Entries: 19 crystals that contain tin. Columns: formation energy and minimum direct gap, as calculated with PBEsol in GPAW. Unlike the other columns, the mean atomic mass needs no calculation: the formula fixes it.

<table>
<tr><th>crystal</th><th>mean atomic mass (u)</th><th>formation energy (eV/atom)</th><th>minimum direct gap (eV)</th></tr>
<tr><td>Zr2HfSnO8 (I-4)</td><td>51</td><td>-3.0578</td><td>3.8</td></tr>
<tr><td>Ca2HfSnO6 (Amm2)</td><td>47</td><td>-2.7543</td><td>3.3</td></tr>
<tr><td>ZrHfGeSnO8 (I-4)</td><td>49</td><td>-2.6277</td><td>3.6</td></tr>
<tr><td>Hf2SnO6 (C222)</td><td>64</td><td>-2.5347</td><td>3.7</td></tr>
<tr><td>Si4GeSnO12 (C2)</td><td>28</td><td>-2.3340</td><td>3.8</td></tr>
<tr><td>SrSnO3 (Pnma)</td><td>51</td><td>-2.3334</td><td>2.1</td></tr>
<tr><td>TiSnO4 (R-3m)</td><td>38</td><td>-2.1751</td><td>1.6</td></tr>
<tr><td>CsLuSn2O6 (I-42m)</td><td>64</td><td>-1.9736</td><td>0.9</td></tr>
<tr><td>Cs4HfSnCl12 (R-3m)</td><td>70</td><td>-1.8607</td><td>3.0</td></tr>
<tr><td>ZrGe2SnO6 (Amm2)</td><td>45</td><td>-1.7978</td><td>1.6</td></tr>
<tr><td>Sn2Pb4Sb2O13 (Imm2)</td><td>72</td><td>-1.5118</td><td>1.7</td></tr>
<tr><td>Cs2Sn2Br3Cl3 (P4mm)</td><td>85</td><td>-1.4177</td><td>0.7</td></tr>
<tr><td>CrSnO5 (Pm)</td><td>36</td><td>-1.4075</td><td>1.1</td></tr>
<tr><td>Rb2SnBr6 (Fm-3m)</td><td>85</td><td>-1.3772</td><td>1.1</td></tr>
<tr><td>CsNaSn2Cl6 (P4/mmm)</td><td>61</td><td>-1.3523</td><td>0.5</td></tr>
<tr><td>HfSnSe4 (I-4)</td><td>102</td><td>-0.5663</td><td>1.1</td></tr>
<tr><td>SnSeS (Cm)</td><td>77</td><td>-0.3965</td><td>0.4</td></tr>
<tr><td>MoSiSn (P3_212)</td><td>81</td><td>-0.0899</td><td>0.3</td></tr>
<tr><td>Si5SnC6 (Pm)</td><td>28</td><td>-0.0138</td><td>1.1</td></tr>
</table>

The formation energy of Si4GeSnO12 is -2.3340 eV/atom, that of SrSnO3 is -2.3334 eV/atom, nearly the same. The minimum direct gap is 3.8 eV for Si4GeSnO12 but 2.1 eV for SrSnO3. Where the formation energy is higher, the minimum direct gap is smaller in most cases. The comparison between Si5SnC6 and CsNaSn2Cl6 breaks the pattern. The formation energy is -0.0138 eV/atom for Si5SnC6 and -1.3523 eV/atom for CsNaSn2Cl6, but the minimum direct gap of Si5SnC6, 1.1 eV, is larger than the 0.5 eV found for CsNaSn2Cl6. HfSnSe4 against Cs2Sn2Br3Cl3 breaks the tendency too. The formation energy of HfSnSe4 is higher (-0.5663 eV/atom vs. -1.4177 eV/atom), but its minimum direct gap, 1.1 eV, is larger than the 0.7 eV of Cs2Sn2Br3Cl3.